The following table summarises calculated electron affinity, ionisation energy and band gap for 6 films with (0001) faces, obtained with rSCAN in GPAW 26.7.0. The crystal structures were not relaxed with the method used for the properties but, in a preceding step, with PBE.

| crystal | crystal structure | film | electron affinity (eV) | ionisation energy (eV) | band gap (eV) |
|---|---|---|---|---|---|
| Ge(0001) | P6_3/mmc | 13.4 Å, H-capped | 4.27 | 4.5 | 0.23 |
| Rh4Ir2S9(0001) | – | 8 Å, Ir at the surface | 5.22 | 5.5 | 0.25 |
| Rh2S3(0001) | – | 8 Å, Rh at the surface | 5.02 | 5.3 | 0.31 |
| Al2Rh4S9(0001) | – | 8 Å, Al at the surface | 5.41 | 6.5 | 1.06 |
| In2Rh4S9(0001) | – | 8 Å, In at the surface | 4.43 | 5.7 | 1.25 |
| Ga2O3(0001) | R-3c | 6.8 Å | 4.07 | 7.6 | 3.49 |

Among all entries, the largest band gap is found for Ga2O3(0001) and the smallest band gap for Ge(0001), with values of 3.49 eV and 0.23 eV respectively. Sorting the crystals by band gap reveals a general tendency for the ionisation energy to be higher where the band gap is larger. Comparing Rh2S3(0001) with Rh4Ir2S9(0001) shows a departure from the tendency: Rh2S3(0001) has the larger band gap (0.31 eV versus 0.25 eV) but the lower ionisation energy (5.3 eV versus 5.5 eV).